I ran SevenNet-0 calculations in SevenNet on 12 crystals with the cubic perovskite structure that contain fluorine to get their density and volume per atom. The table gives the results. The mean atomic mass is determined by the formula and is not a computed result.

```
crystal  mean atomic mass (u)  density (g/cm³)  volume per atom (Å³)
CsPbF3                  79.42             5.61                  23.5
CsSnF3                  61.72             4.63                  22.1
BaAgF3                  60.44             5.28                  19.0
BaCuF3                  51.57             5.55                  15.4
RbCdF3                  50.97             4.62                  18.3
CsNiF3                  49.72             5.41                  15.3
KPdF3                   40.50             4.19                  16.0
BaLiF3                  40.25             4.99                  13.4
RbNiF3                  40.23             4.71                  14.2
KFeF3                   30.39             3.47                  14.6
NaNiF3                  27.74             3.61                  12.8
NaMgF3                  20.86             2.80                  12.4
```

Crystals with a higher mean atomic mass mostly have a higher density as well, though not without exceptions. An exception I find is CsSnF3, whose mean atomic mass (61.72 u) is higher than that of CsNiF3 (49.72 u) while its density (4.63 g/cm³) is lower than that of CsNiF3 (5.41 g/cm³). Although the atoms of CsSnF3 are heavier than those of CsNiF3, CsSnF3 is the less dense crystal. Its volume per atom, 22.1 Å³, is large enough compared with 15.3 Å³ to outweigh the extra mass.